In this section we compare 12 crystals that contain sulfur. With PBE in GPAW, we calculate their mean nearest-neighbour distance, band gap and minimum optical phonon frequency, which the table lists.

| crystal | mean nearest-neighbour distance (Å) | band gap (eV) | min. optical phonon at Γ (cm⁻¹) |
|---|---|---|---|
| Pb2SeS (Pmmn) | 3.02 | 0.391 | −40 |
| SnPbSeS (R3m) | 2.96 | 0.146 | 25 |
| Ge3TeS2 (P-3m1) | 2.78 | 0.170 | −122 |
| Hg4TeSeS2 (P3m1) | 2.65 | 0.000 | 17 |
| Hg2SeS (P3m1) | 2.63 | 0.000 | 23 |
| AgSbS2 (R3m) | 2.58 | 0.393 | 20 |
| MgPbS2 (R3m) | 2.57 | 1.324 | 36 |
| Zn2CdSe2S (Cm) | 2.44 | 0.966 | 52 |
| LiGaSeS (I2_12_12_1) | 2.39 | 2.411 | 86 |
| MoSO (half-Heusler) | 2.39 | 0.316 | 245 |
| GeSeS (Cc) | 2.31 | 1.991 | 58 |
| Ga2CS (R3m) | 2.11 | 0.944 | 100 |

The minimum optical phonon frequency and the mean nearest-neighbour distance mostly move in opposite directions: a higher minimum optical phonon frequency usually comes with a smaller mean nearest-neighbour distance. Compared with Hg4TeSeS2, SnPbSeS goes against the trend. It has a higher minimum optical phonon frequency, 25 cm⁻¹ instead of 17 cm⁻¹, and still its mean nearest-neighbour distance of 2.96 Å is larger than the 2.65 Å of Hg4TeSeS2. PBE usually gives band gaps that are smaller than the measured values. A minus sign in front of a phonon frequency in this table marks an imaginary frequency, and this means the structure is not stable in this form.